**Crystals of space group Pm that contain tellurium: lattice parameter b, band gap and mean nearest-neighbour distance**

For 14 crystals of space group Pm that contain tellurium, the table gives lattice parameter b, band gap and mean nearest-neighbour distance as calculated with PBE in SIESTA 5.4.2.

```json
[
  {"crystal": "Mg3Zn2CdTe6", "b (Å)": 4.5281, "band gap (eV)": 1.393, "mean nearest-neighbour distance (Å)": 2.745},
  {"crystal": "Zn8Te3Se2S3", "b (Å)": 4.1386, "band gap (eV)": 0.890, "mean nearest-neighbour distance (Å)": 2.473},
  {"crystal": "Zn3GeTeSe2S", "b (Å)": 4.0636, "band gap (eV)": 0.828, "mean nearest-neighbour distance (Å)": 2.507},
  {"crystal": "Mg3CdHg2Te6", "b (Å)": 4.6336, "band gap (eV)": 0.813, "mean nearest-neighbour distance (Å)": 2.827},
  {"crystal": "Zn8TeSe2S5", "b (Å)": 3.9945, "band gap (eV)": 0.794, "mean nearest-neighbour distance (Å)": 2.407},
  {"crystal": "Sn2Pb2Te2SeS", "b (Å)": 4.4516, "band gap (eV)": 0.329, "mean nearest-neighbour distance (Å)": 3.062},
  {"crystal": "MgCdHg2Te4", "b (Å)": 4.6934, "band gap (eV)": 0.298, "mean nearest-neighbour distance (Å)": 2.856},
  {"crystal": "BiSbTe2Se", "b (Å)": 4.3295, "band gap (eV)": 0.210, "mean nearest-neighbour distance (Å)": 2.992},
  {"crystal": "Mg3CdCu2Te6", "b (Å)": 4.4690, "band gap (eV)": 0.000, "mean nearest-neighbour distance (Å)": 2.713},
  {"crystal": "Pt2Te2SeS", "b (Å)": 3.8957, "band gap (eV)": 0.000, "mean nearest-neighbour distance (Å)": 2.571},
  {"crystal": "CdHg5Te6", "b (Å)": 4.7347, "band gap (eV)": 0.000, "mean nearest-neighbour distance (Å)": 2.892},
  {"crystal": "Mg3CdNi2Te6", "b (Å)": 4.4134, "band gap (eV)": 0.000, "mean nearest-neighbour distance (Å)": 2.671},
  {"crystal": "Mg3CdCo2Te6", "b (Å)": 4.4666, "band gap (eV)": 0.000, "mean nearest-neighbour distance (Å)": 2.701},
  {"crystal": "Pd2Te2SeS", "b (Å)": 3.9101, "band gap (eV)": 0.000, "mean nearest-neighbour distance (Å)": 2.584}
]
```

Averaged over the 4 crystals that contain zinc, the band gap is 0.976 eV, against 0.165 eV for the others. Here the band gap says little about the mean nearest-neighbour distance.